For 15 crystals that contain bismuth, the band gaps given below were computed with FLEUR MaX-R8.1 at the PBEsol level. The crystal structures were relaxed beforehand with HSE06. The mean atomic mass requires no calculation and is obtained from the chemical formula.

```
crystal              band gap (eV)  mean atomic mass (u)
Ca4Bi2O (I4/mmm)             0.784                    85
Ca8Bi3SbO2 (Amm2)            0.829                    79
Ca8Bi3AsO2 (Amm2)            0.933                    75
Bi2SO2 (I4/mmm)              0.814                    96
BaCa2PbBiSbS (I4mm)          0.343                   112
Ba2BiSbO6 (R-3)              1.902                    70
YBiSeO2 (Cmcm)               1.409                    82
Ba2Ca2BiSbS (I4mm)           0.505                   103
GaBiTeO6 (P312)              2.433                    56
NbBiO4 (P2/c)                2.228                    61
GaWBiO6 (P312)               1.669                    62
Li9BiSb2 (Immm)              0.578                    43
Ba2TaBiO6 (C2/m)             2.434                    76
Bi2SeO2 (I4/mmm)             0.401                   106
Bi4TeSO4 (Cmmm)              0.223                   106
```

The largest band gap in the table, 2.434 eV, belongs to Ba2TaBiO6, and the smallest, 0.223 eV, to Bi4TeSO4. The mean atomic mass generally runs counter to the band gap, being lower in crystals whose band gap is larger. This tendency is not without exceptions. Although Ba2TaBiO6 has the larger band gap (2.434 eV against 0.578 eV for Li9BiSb2), its mean atomic mass of 76 u is higher than that of Li9BiSb2, 43 u. The 4 crystals that contain sulfur have a mean band gap of 0.471 eV, compared with 1.418 eV for the remaining entries.